Calculated outward shift of the neighbours and defect formation energy for point defects in crystals that contain bismuth

This table holds outward shift of the neighbours and defect formation energy of 12 point defects in crystals that contain bismuth. Each value is a PBE result from VASP 6.6.1.

| crystal | crystal structure | defect | mean outward shift of neighbours (Å) | defect formation energy (eV) |
|---|---|---|---|---|
| ScFe2BiO6 | R3 | Sc-on-Fe antisite (3-fold site), cell of 40 atoms | 0.08 | -5.264 |
| LaGa2BiO6 | R3 | Ga vacancy (site 1 of 2), cell of 29 atoms | 0.19 | 6.413 |
| Bi7AsSe4 | P3m1 | Se vacancy (site 1 of 4), cell of 35 atoms | 0.09 | 0.469 |
| Bi3SbTe4SeS | – | Sb-on-Bi antisite (next to 1 Se and 5 Te), sheet, cell of 20 atoms | -0.04 | 0.240 |
| AgBiTeSe | R3m | Bi-on-Ag antisite, cell of 28 atoms | 0.10 | 0.739 |
| Bi2SeO2 | I4/mmm | Bi vacancy, cell of 24 atoms | 0.18 | 4.094 |
| Sr4Bi3 | I-43d | Bi vacancy, cell of 27 atoms | 0.22 | 0.648 |
| In2BiSbTe6 | – | In-on-Te antisite (next to 2 Bi and 1 In), sheet, cell of 20 atoms | 0.07 | 1.136 |
| Bi3SbTe6 | – | Sb-on-Bi antisite (site 3 of 3), sheet, cell of 20 atoms | -0.06 | 0.292 |
| Bi13O20 | I23 | Bi vacancy (4-fold site), cell of 32 atoms | 0.82 | 5.187 |
| LaBiI6 | – | La-on-Bi antisite, sheet, cell of 32 atoms | 0.06 | -4.254 |
| RbTl2Bi | I4/mmm | Tl vacancy, −0.8% biaxial strain in the (001) plane, cell of 31 atoms | -0.15 | 0.157 |

The Bi vacancy in Bi13O20 has the largest outward shift of the neighbours in the table, 0.82 Å. The Tl vacancy in RbTl2Bi has the smallest, -0.15 Å. Sorting by defect formation energy brings out a trend. A higher defect formation energy generally means a larger outward shift of the neighbours.

Against the trend, the Sb-on-Bi antisite in Bi3SbTe6 has a higher defect formation energy than the Sc-on-Fe antisite in ScFe2BiO6, 0.292 eV against -5.264 eV, and an outward shift of the neighbours that is smaller, -0.06 Å against 0.08 Å. Averaged over the 4 crystals that contain oxygen, the outward shift of the neighbours comes to 0.32 Å. Over the others it comes to 0.04 Å.